Crystals that contain oxygen: band gap, Poisson's ratio and elastic constant C44

The data set covers 7 crystals that contain oxygen. Their band gap, Poisson's ratio and elastic constant C44 are computed values, from optB88-vdW calculations run in SIESTA.

| crystal | structure | band gap (eV) | Poisson's ratio | C44 (GPa) |
|---|---|---|---|---|
| CaTaO3 | cubic perovskite | 0.0 | 0.34 | 35 |
| K2SrSb2O7 | I4/mmm | 0.0 | 0.25 | 32 |
| BaTaO3 | cubic perovskite | 0.0 | 0.27 | 86 |
| GeO2 | P4_2/mnm | 0.6 | 0.27 | 115 |
| TiO2 | P4_2/mnm | 1.8 | 0.30 | 117 |
| ZrO2 | P4_2/mnm | 3.4 | 0.31 | 89 |
| SiO2 | P4_2/mnm | 4.9 | 0.21 | 230 |

As a rule, though not without exception, a higher elastic constant C44 is accompanied by a larger band gap in this set. The trend does not hold for GeO2 and ZrO2. Although GeO2 has the higher elastic constant C44 of the two (115 GPa versus 89 GPa), its band gap of 0.6 eV is smaller than that of ZrO2 (3.4 eV).